Crystals that contain mercury: density and extinction coefficient at 193 nm

Below are the density and extinction coefficient at 193 nm of 6 crystals that contain mercury. All values come from calculations with HSE06 in VASP 6.6.1.

```
crystal      structure  density (g/cm³)  extinction coefficient at 193 nm
Mg4ZnHgAs4        P3m1              5.3                             2.617
Mg2HgAs2          P3m1              6.1                             2.499
CuAgHgSiSe4        I-4              6.1                             1.497
Mg5HgSe2S4        P3m1              3.5                             0.924
Mg4ZnHgO6        P-3m1              6.3                             0.393
Mg5HgO6          P-6m2              4.7                             0.284
```

For these crystals, knowing the extinction coefficient at 193 nm says little about the density. Among these crystals, Mg4ZnHgAs4 has the highest extinction coefficient at 193 nm, at 2.617, while Mg5HgO6 has the lowest, at 0.284.